Using FLEUR at the LDA level, we obtained the densities of states near the Fermi level of 9 crystals of space group P-6m2, as listed below. Each structure had been relaxed with PBE+D3(BJ) before the present calculations. Unlike the other columns, the mean atomic mass is obtained from the formula rather than from the calculations. Whether each of these crystals can actually be made is not established by such calculations. Some are known only on paper.

\begin{tabular}{lrr}
\hline
crystal & DOS within 0.2 eV of the Fermi level (states/eV per atom) & mean atomic mass (u) \\
\hline
TaBiTe4 & 0.865 & 150.05 \\
WMoN2Cl2 & 0.709 & 63.12 \\
PtTeS & 0.568 & 118.25 \\
TaBiAs2Cl2 & 0.520 & 101.78 \\
VReTe2S2 & 0.509 & 92.75 \\
Hg6SbP & 0.475 & 169.53 \\
VInP2I2 & 0.470 & 80.25 \\
HfWTe2S2 & 0.458 & 113.61 \\
ScIn2AsP2 & 0.139 & 68.58 \\
\hline
\end{tabular}

No clear relation between mean atomic mass and density of states near the Fermi level is apparent in this table. Of the crystals in the table, 3 contain phosphorus. Their mean density of states near the Fermi level is 0.361 states/eV per atom, whereas that of the others is 0.605 states/eV per atom.